Each row gives formation energy, maximum zone-centre phonon frequency without LO shift, mean nearest-neighbour distance and density for one of 10 crystals that contain aluminium. The numbers were calculated with PET-MAD-S 1.6+D3(BJ), using UPET 0.3.1.

| crystal | formation energy (eV/atom) | max. phonon at Γ, no LO shift (cm⁻¹) | mean nearest-neighbour distance (Å) | density (g/cm³) |
|---|---|---|---|---|
| ScAl3B2N6 (P1) | -1.4473 | 967.06 | 1.703 | 3.54 |
| AlCuBr2Cl2 (Cm) | -1.1934 | 382.41 | 2.397 | 3.89 |
| Al2SeS (R3m) | -0.9258 | 454.33 | 2.378 | 2.94 |
| AlPS4 (P-42c) | -0.7713 | 591.11 | 2.091 | 2.13 |
| Al4GaAsP4 (R3m) | -0.6481 | 484.33 | 2.364 | 3.03 |
| Al2CS (R3m) | -0.6328 | 751.45 | 2.026 | 2.69 |
| AlBiTeSe2 (R3m) | -0.5139 | 305.88 | 2.761 | 6.46 |
| Al5Sb2P3 (R3m) | -0.4395 | 455.43 | 2.435 | 3.33 |
| AlIn4Sb5 (R3m) | -0.2010 | 312.62 | 2.764 | 5.46 |
| Al2Ga3SbAs3N3 (P31m) | -0.0801 | 650.54 | 2.089 | 5.33 |

The maximum zone-centre phonon frequency without LO shift and the mean nearest-neighbour distance tend to move in opposite directions. Al5Sb2P3 breaks the pattern when set beside AlCuBr2Cl2. Its maximum zone-centre phonon frequency without LO shift is higher (455.43 cm⁻¹ against 382.41 cm⁻¹). Its mean nearest-neighbour distance, however, is larger (2.435 Å against 2.397 Å). The maximum zone-centre phonon frequency without LO shift ranges from 305.88 cm⁻¹ for AlBiTeSe2 to 967.06 cm⁻¹ for ScAl3B2N6.